Point defects in crystals that contain germanium: calculated change in volume per atom, maximum gap near the Fermi level and distance to the site's neighbours

Consider the 10 point defects in crystals that contain germanium in the table below, whose change in volume per atom, maximum gap near the Fermi level and distance to the site's neighbours have been obtained from PBEsol calculations run in VASP.

| crystal | crystal structure | defect | change in volume (%) | max. gap near the Fermi level (eV) | mean distance to neighbours (Å) |
|---|---|---|---|---|---|
| Li2ZnGeO4 | Pc | 6.25% N | 0.74 | 2.0 | 1.9763 |
| Si11Ge3 | Imm2 | 4.55% B | -3.22 | 0.3 | 2.0710 |
| Si7Ge | P3m1 | Sn-doped, cell of 32 atoms | 1.54 | 0.2 | 2.5066 |
| Si5Ge | P2/m | 10% B | -7.43 | 0.2 | 2.0751 |
| Ge2SiN4 | R3m | Cr-doped, cell of 28 atoms | 0.11 | 0.3 | 1.8584 |
| Mg2SiGeN4 | Pc | Bi-doped, cell of 32 atoms | 4.01 | 1.5 | 2.1966 |
| SiGe2Sn3N8 | C2/m | In-doped, cell of 28 atoms | 0.33 | 0.7 | 2.1766 |
| HfGeO4 | Cmmm | 12.5% F, −0.8% biaxial strain in the (010) plane | -0.27 | 1.9 | 2.1292 |
| Ge3N4 | P6_3/m | 12.5% S | 11.90 | 0.4 | 2.2822 |
| SiGe4SnN8 | Pm | 12.5% S | 10.91 | 0.8 | 2.3735 |

Broadly speaking, the crystals with a larger distance to the site's neighbours are also those with a larger change in volume per atom, though the link is a tendency rather than a rule. A case that runs against it is Si5Ge with 10% B, whose distance to the site's neighbours of 2.0751 Å exceeds the 1.8584 Å of Cr-doped Ge2SiN4, while its change in volume per atom of -7.43 % is smaller than the value for Cr-doped Ge2SiN4, 0.11 %.

A second exception appears when HfGeO4 with 12.5% F is compared with Li2ZnGeO4 with 6.25% N. HfGeO4 with 12.5% F has the larger distance to the site's neighbours (2.1292 Å against 1.9763 Å), yet its change in volume per atom of -0.27 % is smaller than the 0.74 % found for Li2ZnGeO4 with 6.25% N. The distance to the site's neighbours ranges from 1.8584 Å for Cr-doped Ge2SiN4 up to 2.5066 Å for Sn-doped Si7Ge.